### Calculated lattice parameter a and maximum zone-centre phonon frequency without LO shift for crystals of the CsCl type

The lattice parameter a and maximum zone-centre phonon frequency without LO shift shown here were calculated for 11 crystals of the CsCl type with SIESTA at the revPBE level.

| crystal | a (Å) | max. phonon at Γ, no LO shift (cm⁻¹) |
|---|---|---|
| AlCo | 2.868 | 332 |
| AlNi | 2.910 | 279 |
| TiFe | 2.980 | 223 |
| AlRu | 3.014 | 309 |
| AlCu | 3.019 | 252 |
| TiNi | 3.028 | 206 |
| TiRu | 3.100 | 219 |
| IrRu | 3.101 | 147 |
| TiPt | 3.199 | 124 |
| HfRu | 3.263 | 160 |
| CsCl | 4.229 | 67 |

Lattice parameter a and maximum zone-centre phonon frequency without LO shift mostly change in opposite directions, with larger lattice parameters a going along with lower maximum zone-centre phonon frequencies without LO shift. AlRu and AlNi go against this. AlRu has the larger lattice parameter a (3.014 Å against 2.910 Å), yet its maximum zone-centre phonon frequency without LO shift, 309 cm⁻¹, is higher than that of AlNi, 279 cm⁻¹.